**Table of estimated Vickers hardness and bulk modulus for crystals of space group I-4m2**

For 13 crystals of space group I-4m2, estimated Vickers hardness and bulk modulus were calculated with PBE using VASP 6.6.1. The results are listed below.

```
crystal	estimated Vickers hardness (GPa)	bulk modulus (GPa)
B3PN2	37.6	263
Si4GeC5	26.8	204
Si4SnC5	23.2	191
AlIn2N3	10.2	143
Al3P2N	8.5	104
Al3As2N	7.2	89
Al2GaAs2P	6.4	70
AlIn2P3	5.4	67
Al2GaSbAs2	5.3	58
Al2Ga3Sb2As3	5.2	55
AlIn2As3	4.4	54
In3Sb2P	3.3	42
In5Sb3As2	3.2	41
```

Values of bulk modulus range from 41 GPa for In5Sb3As2 to 263 GPa for B3PN2. The ranking by bulk modulus matches the ranking by estimated Vickers hardness without exception. Averaged over the 6 crystals that contain arsenic, bulk modulus is 61 GPa. Over the other crystals it is 145 GPa. Down the group, bulk modulus falls at each step: AlIn2N3 143 GPa, AlIn2P3 67 GPa, AlIn2As3 54 GPa. These calculations do not show whether all of these crystals can be made. Some exist only on paper.